Computed volume per atom and density across crystals of space group I4/mmm

Here are calculated values for 17 crystals of space group I4/mmm, covering volume per atom and density, obtained with PBEsol using VASP 6.6.1. Unlike the other columns, the mean atomic mass is simply worked out from the formula.

\begin{tabular}{lrrr}
\hline
crystal & mean atomic mass (u) & volume per atom (Å³) & density (g/cm³) \\
\hline
Ba2TiTe4 & 118.99 & 34.5 & 5.7 \\
Ca4CI4 & 75.55 & 28.4 & 4.4 \\
Ge5Te4S & 90.56 & 24.5 & 6.1 \\
Sr3Ga2S6 & 54.06 & 23.3 & 3.8 \\
Sn5S4O & 73.78 & 22.1 & 5.5 \\
Si2Sn & 58.29 & 18.9 & 5.1 \\
CeAg2Si2 & 82.41 & 18.4 & 7.5 \\
Ba3Pb2O7 & 78.20 & 16.7 & 7.8 \\
V4Au5 & 132.07 & 15.3 & 14.3 \\
YCo2Ge2 & 70.41 & 15.3 & 7.7 \\
ZnRe2 & 145.93 & 14.1 & 17.1 \\
Ni2IrSi6 & 53.12 & 13.7 & 6.4 \\
La2MgO4 & 52.30 & 13.3 & 6.5 \\
Fe3Pt2 & 111.54 & 13.1 & 14.1 \\
Ba2CaTi4PbO12 & 45.27 & 12.2 & 6.2 \\
Mn3GaCo4 & 58.78 & 11.1 & 8.8 \\
Hf2TiN2O & 74.81 & 10.8 & 11.5 \\
\hline
\end{tabular}

Crystals with a larger volume per atom tend to have a lower density, though the trend is not strict. The trend breaks for V4Au5 relative to Ba2CaTi4PbO12, where a larger volume per atom (15.3 Å³ rather than 12.2 Å³) comes with a density that is higher, namely 14.3 g/cm³ rather than 6.2 g/cm³. The higher density of V4Au5 is explained entirely by its heavier atoms. Its mean atomic mass is 132.07 u, against 45.27 u for Ba2CaTi4PbO12, and since density is that mass divided by the volume per atom, this outweighs the larger volume per atom of V4Au5. The 3 crystals that contain sulfur have a mean volume per atom of 23.3 Å³, against 16.8 Å³ for the rest. The volume per atom is largest for Ba2TiTe4, at 34.5 Å³, and smallest for Hf2TiN2O, at 10.8 Å³. Despite a very similar volume per atom, 13.3 Å³ and 13.1 Å³, the density of La2MgO4 (6.5 g/cm³) is clearly different from that of Fe3Pt2 (14.1 g/cm³).